Calculated elastic constant C13, density and volume per atom for crystals that contain carbon

For 10 crystals that contain carbon, the elastic constant C13, density and volume per atom given below were obtained from PET-OMat-S calculations performed in UPET 0.3.1.

| crystal | C13 (GPa) | density (g/cm³) | volume per atom (Å³) |
|---|---|---|---|
| Si2SnC5 (P3m1) | 99 | 4.43 | 11.0 |
| NbCrAlC (P-6m2) | 99 | 5.81 | 13.1 |
| ZrNbC2 (P-6m2) | 110 | 6.83 | 12.6 |
| Sc2Co3Ru3C2 (P-4m2) | 117 | 7.95 | 12.4 |
| HfNb5CN5 (P4mm) | 122 | 8.88 | 11.3 |
| TaC (P-62m) | 142 | 13.07 | 12.3 |
| TaSiC (P3_212) | 149 | 9.95 | 12.3 |
| Ta2NbMo2C5 (I4/mmm) | 151 | 10.72 | 10.9 |
| Hf7CN6 (R-3m) | 171 | 13.54 | 11.8 |
| Ta2SiC (R-3m) | 176 | 11.86 | 14.1 |

Across the table, density and elastic constant C13 tend to increase together: crystals with a higher density mostly have a higher elastic constant C13. The tendency does not hold for TaC relative to Ta2NbMo2C5: with 13.07 g/cm³ against 10.72 g/cm³, TaC has the higher density, but its elastic constant C13 of 142 GPa is lower than that of Ta2NbMo2C5, 151 GPa. The mean elastic constant C13 is 154 GPa among the 4 crystals that contain tantalum and 120 GPa among the remainder.